**Table of Poisson's ratio, longitudinal speed of sound and transverse speed of sound for crystals that contain copper**

I calculated the Poisson's ratio, longitudinal speed of sound and transverse speed of sound of 6 crystals that contain copper with SOGGA, using VASP, and collected the results in the table below.

| crystal | Poisson's ratio | longitudinal speed of sound (km/s) | transverse speed of sound (km/s) |
|---|---|---|---|
| CuSi2P3 (Imm2) | 0.2854 | 7.329 | 4.02 |
| CuAgSi4P6 (Cm) | 0.3040 | 6.801 | 3.61 |
| Mg2AlCuSe4 (I-42m) | 0.3585 | 4.581 | 2.15 |
| CaCuBi (half-Heusler) | 0.2391 | 3.740 | 2.19 |
| CaCuBi (P6_3mc) | 0.2293 | 3.727 | 2.21 |
| CaCuBi (Pnma) | 0.2603 | 3.638 | 2.07 |

The longitudinal speed of sound is highest for CuSi2P3, at 7.329 km/s, and lowest for CaCuBi (Pnma), at 3.638 km/s. Crystals with a higher longitudinal speed of sound mostly have a higher transverse speed of sound as well. Mg2AlCuSe4 has a higher longitudinal speed of sound than CaCuBi (P6_3mc) (4.581 km/s against 3.727 km/s), yet its transverse speed of sound is lower (2.15 km/s against 2.21 km/s). The 3 crystals that contain calcium have a mean longitudinal speed of sound of 3.702 km/s, the others one of 6.237 km/s.